## Substitution energy and density of states near the Fermi level of point defects in crystals that contain sulfur from calculation

For 11 point defects in crystals that contain sulfur, the substitution energy and density of states near the Fermi level were calculated with PBE+D3(BJ) using GPAW 26.7.0 and are given below.

```json
[
  {"crystal": "Pt3Se4S2", "crystal structure": "P-3m1", "defect": "Ga-doped, cell of 36 atoms", "substitution energy (eV)": -0.35, "DOS within 0.4 eV of the Fermi level (states/eV per atom)": 0.21},
  {"crystal": "ReMoSeS3", "crystal structure": "P3m1", "defect": "P-doped, −3% biaxial strain in the (0001) plane, cell of 24 atoms", "substitution energy (eV)": -0.36, "DOS within 0.4 eV of the Fermi level (states/eV per atom)": 0.23},
  {"crystal": "TiS2", "crystal structure": "CdI2 type", "defect": "P-doped, cell of 27 atoms", "substitution energy (eV)": 2.00, "DOS within 0.4 eV of the Fermi level (states/eV per atom)": 0.24},
  {"crystal": "PtSeS", "crystal structure": "P-3m1", "defect": "Bi-doped, cell of 24 atoms", "substitution energy (eV)": 1.08, "DOS within 0.4 eV of the Fermi level (states/eV per atom)": 0.27},
  {"crystal": "VW2MoS8", "crystal structure": "Pmm2", "defect": "Al-doped, cell of 24 atoms", "substitution energy (eV)": 2.36, "DOS within 0.4 eV of the Fermi level (states/eV per atom)": 0.33},
  {"crystal": "NbWSe2S2", "crystal structure": "P-6m2", "defect": "V-doped, cell of 24 atoms", "substitution energy (eV)": 0.36, "DOS within 0.4 eV of the Fermi level (states/eV per atom)": 0.36},
  {"crystal": "TaNbW2S8", "crystal structure": "Pmm2", "defect": "Bi-doped, cell of 24 atoms", "substitution energy (eV)": 4.54, "DOS within 0.4 eV of the Fermi level (states/eV per atom)": 0.37},
  {"crystal": "TiMoTe2S2", "crystal structure": "P3m1", "defect": "Sn-doped, cell of 24 atoms", "substitution energy (eV)": 3.21, "DOS within 0.4 eV of the Fermi level (states/eV per atom)": 0.39},
  {"crystal": "NbMoS4", "crystal structure": "Pmma", "defect": "Bi-doped, cell of 24 atoms", "substitution energy (eV)": 5.52, "DOS within 0.4 eV of the Fermi level (states/eV per atom)": 0.41},
  {"crystal": "HfReSe2S2", "crystal structure": "P-6m2", "defect": "As-doped, cell of 24 atoms", "substitution energy (eV)": 0.43, "DOS within 0.4 eV of the Fermi level (states/eV per atom)": 0.41},
  {"crystal": "TiNbMo2S8", "crystal structure": "P3m1", "defect": "Fe-doped, cell of 36 atoms", "substitution energy (eV)": 2.81, "DOS within 0.4 eV of the Fermi level (states/eV per atom)": 0.42}
]
```

Among these crystals, the substitution energy is highest for Bi-doped NbMoS4, at 5.52 eV, and lowest for P-doped ReMoSeS3, at -0.36 eV. In general, the density of states near the Fermi level is higher where the substitution energy is higher. P-doped TiS2 and V-doped NbWSe2S2 run against this tendency. The substitution energy is 2.00 eV for P-doped TiS2 and 0.36 eV for V-doped NbWSe2S2, but the density of states near the Fermi level of P-doped TiS2, 0.24 states/eV per atom, is lower than that of V-doped NbWSe2S2, 0.36 states/eV per atom. Averaged over the 5 crystals that contain selenium, the substitution energy is 0.23 eV, compared with 3.41 eV for the rest.

The defects are neutral, and their energies refer to atoms exchanged with the pure elements.